Calculations with PBE+D3(BJ) in Quantum ESPRESSO gave the ionisation energy, electron affinity and band gap listed here for 6 films that contain mercury. Before these calculations, all structures had been relaxed with PBEsol.

```
crystal            crystal structure    film  ionisation energy (eV)  electron affinity (eV)  band gap (eV)
Cd2HgSeS2(11-20)                P3m1   4.2 Å                   5.656                    3.94          1.713
Be2CdHgS4(11-20)                P3m1   9.3 Å                   5.597                    3.97          1.625
Cd2HgSe2S(100)                  Imm2   4.3 Å                   5.569                    4.06          1.509
ZnCdHgTe3(11-20)                P3m1   9.0 Å                   5.070                    3.87          1.200
CdHg4Te4Se(11-20)                R3m   9.1 Å                   4.974                    4.25          0.725
HgTe(10-10)                 wurtzite  16.0 Å                   4.796                    4.59          0.204
```

- Across the table, the electron affinity tends to be smaller in crystals whose band gap is larger.
- Be2CdHgS4(11-20) and ZnCdHgTe3(11-20) go against this tendency. The band gap of Be2CdHgS4(11-20) is larger (1.625 eV against 1.200 eV), yet its electron affinity is larger: 3.97 eV against 3.87 eV.
- Of all entries, HgTe(10-10) has the largest electron affinity (4.59 eV) and ZnCdHgTe3(11-20) the smallest (3.87 eV).